### Point defects in crystals that contain tin: outward shift of the neighbours, maximum shift of a host atom and defect formation energy

Listed here are 6 point defects in crystals that contain tin with their outward shift of the neighbours, maximum shift of a host atom and defect formation energy, each obtained from a PET-OMat-S calculation in UPET.

```
crystal     crystal structure                                                                                                 defect  mean outward shift of neighbours (Å)  max. shift of a host atom (Å)  defect formation energy (eV)
Si4SnC                   P3m1  Sn-on-Si antisite (next to 1 Si and 3 Sn), −1.6% biaxial strain in the (0001) plane, cell of 24 atoms                                   0.2                            0.3                         0.703
Ti4AlMo2Sn               R-3m                                                                    Ti-on-Sn antisite, cell of 32 atoms                                  -0.1                            0.1                         0.900
Mg6HgSn                P4/mmm                                                                           Sn vacancy, cell of 31 atoms                                   0.0                            0.0                         1.286
SnPb4S5                  Immm                                                             Pb vacancy (site 2 of 2), cell of 29 atoms                                   0.1                            0.3                         1.483
SnS2                        –                                                              Sn-on-S antisite, sheet, cell of 36 atoms                                   0.0                            0.2                         1.726
La3Co4Sn13              Pm-3n                                                                    Sn-on-Co antisite, cell of 40 atoms                                   0.3                            0.3                         2.304
```

At 0.3 Å, the outward shift of the neighbours of the Sn-on-Co antisite in La3Co4Sn13 is the largest in the set, while the Ti-on-Sn antisite in Ti4AlMo2Sn comes lowest with -0.1 Å. Where the outward shift of the neighbours is larger, the maximum shift of a host atom is usually larger too. Against this trend, the Sn vacancy in Mg6HgSn has a larger outward shift of the neighbours than the Ti-on-Sn antisite in Ti4AlMo2Sn (0.0 Å and -0.1 Å), but its maximum shift of a host atom of 0.0 Å is smaller than the 0.1 Å of the Ti-on-Sn antisite in Ti4AlMo2Sn.

The defects are neutral, and their energies are for atoms exchanged with the pure elements.